# Calculated mean nearest-neighbour distance and surface energy of films with (11-20) faces that contain antimony

The following table holds 9 films with (11-20) faces that contain antimony. For each of them the mean nearest-neighbour distance and surface energy were calculated with MACE-MPA-0, and the program used was MACE.

| crystal | crystal structure | film | mean nearest-neighbour distance (Å) | surface energy (J/m²) |
|---|---|---|---|---|
| Al2SbP(11-20) | R3m | 4.1 Å | 2.401 | 0.5 |
| HoScSb2(11-20) | R-3m | 4.2 Å | 2.853 | 0.9 |
| TiMnSb2(11-20) | P-3m1 | 4.0 Å | 2.768 | 0.7 |
| Al4GaSb5(11-20) | R3m | 6.5 Å | 2.656 | 0.5 |
| PbSbAsO6(11-20) | P312 | 10.4 Å | 1.931 | 0.7 |
| AlGaIn2Sb4(11-20) | P3m1 | 6.7 Å | 2.724 | 0.4 |
| In2SbAs(11-20) | R3m | 4.5 Å | 2.679 | 0.3 |
| CaAlCuSb2(11-20) | P3m1 | 8.8 Å | 2.720 | 0.5 |
| Pd2BiSb(11-20) | P-6m2 | 4.2 Å | 2.649 | 0.6 |

- Of all the crystals in the table, HoScSb2(11-20) has the highest surface energy, 0.9 J/m², and In2SbAs(11-20) the lowest, 0.3 J/m².
- For these crystals, the surface energy does not rise or fall in any regular way with the mean nearest-neighbour distance.
- The mean surface energy is 0.5 J/m² for the 4 crystals that contain aluminium and 0.6 J/m² for all the others.
- A similar mean nearest-neighbour distance does not guarantee a similar surface energy. In2SbAs(11-20) has 2.679 Å and Pd2BiSb(11-20) has 2.649 Å, but their surface energies are 0.3 J/m² and 0.6 J/m².